Here we look at 16 crystals that contain selenium. Their volume per atom, density and formation energy were calculated in Quantum ESPRESSO with PBE, and the table below shows the results. The mean atomic mass in the table is not a result of the calculations, since it follows directly from the chemical formula.

```
crystal             volume per atom (Å³)  mean atomic mass (u)  density (g/cm³)  formation energy (eV/atom)
Hg5Te2SeS2 (I4mm)                  25.43                 140.1              9.2                       0.032
NiPdTeSe (P3m1)                    18.91                  92.9              8.2                      -0.210
Co2SeC (Pmn2_1)                    11.99                  52.2              7.2                       0.176
Cu3Se2 (P4mm)                      17.13                  69.7              6.8                      -0.084
Sn4PbSe5 (I4/mmm)                  28.17                 107.7              6.3                      -0.459
Zr3HfSe8 (P-4m2)                   24.19                  90.3              6.2                      -1.074
TlSe (zinc blende)                 38.20                 141.7              6.2                      -0.180
Ag3AsSe3 (R3c)                     24.96                  90.8              6.0                      -0.093
Cd5HgTe4Se2 (P3m1)                 34.33                 119.2              5.8                      -0.435
ScAgSe2 (I4_1/amd)                 22.72                  77.7              5.7                      -1.025
Zr2HfTiSe8 (C222)                  26.19                  86.7              5.5                      -1.118
Be3Cd4Te6Se (R3m)                  29.38                  94.4              5.3                      -0.351
Zn2SeS (Ima2)                      21.80                  60.4              4.6                      -0.749
Zn2SeS (R3m)                       21.80                  60.4              4.6                      -0.766
MgGeSe2 (P3m1)                     26.70                  63.7              4.0                      -0.660
Li8Se3O (Pm-3m)                    15.36                  25.7              2.8                      -1.302
```

- As for the density, the two ends of the range are marked by Hg5Te2SeS2 with 9.2 g/cm³ and by Li8Se3O with 2.8 g/cm³.
- As a rule, though not without exceptions, the crystals whose formation energy is higher are also those whose density is higher.
- Not every pair follows the trend. Compare Be3Cd4Te6Se and Zr3HfSe8: the formation energy is -0.351 eV/atom for Be3Cd4Te6Se and -1.074 eV/atom for Zr3HfSe8, while the density is 5.3 g/cm³ and 6.2 g/cm³, so here the density is lower for the crystal whose formation energy is higher.
- A mean density of 7.1 g/cm³ is found for the 4 crystals that contain tellurium, against 5.5 g/cm³ for all the others.